### Crystals of two elements compared by mean nearest-neighbour distance, effective hole mass and shear modulus

Below you'll find mean nearest-neighbour distance, effective hole mass and shear modulus for 8 crystals of two elements. These are calculated values (r2SCAN+rVV10, run in VASP).

| crystal | structure | mean nearest-neighbour distance (Å) | hole mass (mₑ) | shear modulus (GPa) |
|---|---|---|---|---|
| SnSe | Pnma | 2.755 | 0.32 | 19.27 |
| AlSb | zinc blende | 2.671 | 0.20 | 32.01 |
| MoSe2 | P6_3/mmc | 2.531 | 0.92 | 34.48 |
| CeO2 | fluorite | 2.348 | 1.38 | 81.12 |
| BeCl2 | Ibam | 2.028 | 2.79 | 8.66 |
| BP | P6_3/mmc | 1.847 | 0.35 | 49.65 |
| BN | R3m | 1.445 | 0.94 | 103.25 |
| CO2 | Cmce | 1.167 | 2.58 | 6.67 |

As far as this table goes, the shear modulus doesn't follow the effective hole mass in any consistent way. At the top end for shear modulus is BN with 103.25 GPa. At the bottom is CO2 with 6.67 GPa.